The table below lists lattice parameter a and phonon-limited resistivity at 300 K for 9 crystals of space group P4/nmm that contain copper. All values were calculated with r2SCAN in the unnamed plane-wave code.

| crystal | a (Å) | resistivity from phonons at 300 K (μΩ cm) |
|---|---|---|
| TiCu | 3.10 | 18.75 |
| TiCuMo | 3.14 | 12.97 |
| TiCuW | 3.15 | 14.04 |
| TiTaCu | 3.20 | 26.78 |
| TiNbCu | 3.21 | 27.44 |
| ZrCu | 3.29 | 19.21 |
| ZrCuGe2 | 3.79 | 23.93 |
| InCu2 | 3.80 | 5.35 |
| Cu2Sn | 3.89 | 6.35 |

The phonon-limited resistivity at 300 K is highest for TiNbCu (27.44 μΩ cm) and lowest for InCu2 (5.35 μΩ cm). In this table, the phonon-limited resistivity at 300 K and the lattice parameter a show no clear relation.